# Calculated density and volume per atom for crystals that contain arsenic

The numbers below are calculated, not measured: density and volume per atom for 7 crystals that contain arsenic, obtained with PBE in GPAW. The mean atomic mass is listed for reference. It is fixed by the composition, not computed.

```
crystal,density (g/cm³),volume per atom (Å³),mean atomic mass (u)
MgMn6Ga3As3 (P-6m2),6.91,14.556,61
CoCuAs4 (P-1),6.58,17.745,70
GaIn2As3 (I-4m2),5.27,27.545,87
Al2BiAs (P-4m2),5.00,28.027,84
Al2BiAs (R3m),4.99,28.120,84
GaInSbAs (Cm),5.33,29.688,95
Al4In4Sb5As3 (P3m1),4.77,30.453,88
```

As a rough rule, crystals with a higher density here tend to have a smaller volume per atom, though not in every case. GaInSbAs and Al2BiAs (P-4m2) go against the trend. The density is higher for GaInSbAs (5.33 g/cm³ versus 5.00 g/cm³), but the volume per atom of GaInSbAs (29.688 Å³) is larger than that of Al2BiAs (P-4m2) (28.027 Å³).

The atoms of GaInSbAs take up more room than those of Al2BiAs (P-4m2), yet GaInSbAs is the denser of the two. The reason is that its atoms are heavier on average: 95 u against 84 u. Among the 3 crystals that contain aluminium, the mean density is 4.92 g/cm³. The remaining crystals give 6.02 g/cm³.